For 11 crystals of space group P-4m2, we collect here the maximum zone-centre phonon frequency without LO shift, volume per atom and minimum optical phonon frequency as obtained from MACE-MPA-0 calculations carried out in MACE 0.3.16.

| crystal | max. phonon at Γ, no LO shift (cm⁻¹) | volume per atom (Å³) | min. optical phonon at Γ (cm⁻¹) |
|---|---|---|---|
| Cs2Sn2I3Cl3 | 197 | 42.8 | -132.4 |
| MgZnTe2 | 250 | 32.2 | 51.0 |
| AlSbP2 | 342 | 24.7 | 81.3 |
| In2PN | 403 | 20.5 | 77.8 |
| RbScNiN2 | 604 | 18.9 | 60.3 |
| Zn2NCl | 490 | 18.0 | -102.3 |
| Al2Ni2CuIr | 366 | 15.5 | -52.3 |
| NbBiO4 | 589 | 12.6 | -148.7 |
| Li4Hf2SiGeO10 | 899 | 11.4 | -164.8 |
| Mg2Co3Cu3C2 | 526 | 11.2 | 64.6 |
| NbGe3O8 | 678 | 10.5 | -55.7 |

The maximum zone-centre phonon frequency without LO shift ranges from 197 cm⁻¹ for Cs2Sn2I3Cl3 to 899 cm⁻¹ for Li4Hf2SiGeO10. On the whole, the maximum zone-centre phonon frequency without LO shift is lower where the volume per atom is larger, although the trend is not strict. Not every pair follows this pattern. Although RbScNiN2 has a larger volume per atom than Al2Ni2CuIr, 18.9 Å³ versus 15.5 Å³, its maximum zone-centre phonon frequency without LO shift of 604 cm⁻¹ is higher than that of Al2Ni2CuIr, which is 366 cm⁻¹. The crystals Li4Hf2SiGeO10 and Mg2Co3Cu3C2 have nearly the same volume per atom, 11.4 Å³ and 11.2 Å³, yet their maximum zone-centre phonon frequencies without LO shift differ clearly, at 899 cm⁻¹ and 526 cm⁻¹. For the 3 entries that contain oxygen, the mean maximum zone-centre phonon frequency without LO shift comes to 722 cm⁻¹. The other entries average 397 cm⁻¹.

In the table of phonon frequencies, negative values stand for imaginary frequencies. An imaginary frequency means that the structure is not stable in this form.